# Results for point defects in crystals that contain zinc: distance to the site's neighbours and change in volume per atom

Below are distance to the site's neighbours and change in volume per atom for 11 point defects in crystals that contain zinc. All numbers come from our own PBEsol calculations in VASP 6.6.1.

| crystal | crystal structure | defect | mean distance to neighbours (Å) | change in volume (%) |
|---|---|---|---|---|
| Zn3HgSe2S2 | Amm2 | 25% Sb | 2.5591 | 4.6 |
| MgZn3SeS3 | R3m | In-doped, cell of 32 atoms | 2.5791 | 2.9 |
| MgZnSe2 | P6_3mc | 25% Sb | 2.8923 | 2.7 |
| Mg2Zn4Te3S3 | P3m1 | Sb-doped, cell of 36 atoms | 2.6640 | 2.0 |
| ZnCd3Se2S2 | R3m | 12.5% Cl | 2.7386 | 2.0 |
| K4ZnP2 | R-3m | Se-doped, cell of 28 atoms | 2.3354 | 1.8 |
| Mg4Zn3O7 | R3m | 4.76% N | 2.1079 | 0.3 |
| ZnHgSe2 | R3m | Al-doped, −1% biaxial strain in the (0001) plane, cell of 28 atoms | 2.4108 | −0.4 |
| ZnCd4Se5 | I-4m2 | 4% P | 2.4737 | −0.6 |
| ZnSiO3 | R3m | Ga-doped, cell of 35 atoms | 1.9974 | −0.7 |
| MgZn5O6 | P3m1 | Li-doped, cell of 36 atoms | 1.9856 | −0.9 |

Zn3HgSe2S2 with 25% Sb has the largest change in volume per atom in the table, at 4.6 %, and Li-doped MgZn5O6 the smallest, at −0.9 %. The distance to the site's neighbours and the change in volume per atom tend to rise together here: a larger distance to the site's neighbours usually comes with a larger change in volume per atom. Compare ZnCd3Se2S2 with 12.5% Cl with Zn3HgSe2S2 with 25% Sb: the distance to the site's neighbours of ZnCd3Se2S2 with 12.5% Cl is larger (2.7386 Å against 2.5591 Å), and still its change in volume per atom is smaller, at 2.0 % against 4.6 %. Averaged over the 4 crystals that contain sulfur, the change in volume per atom is 2.9 %, against 0.3 % for the rest.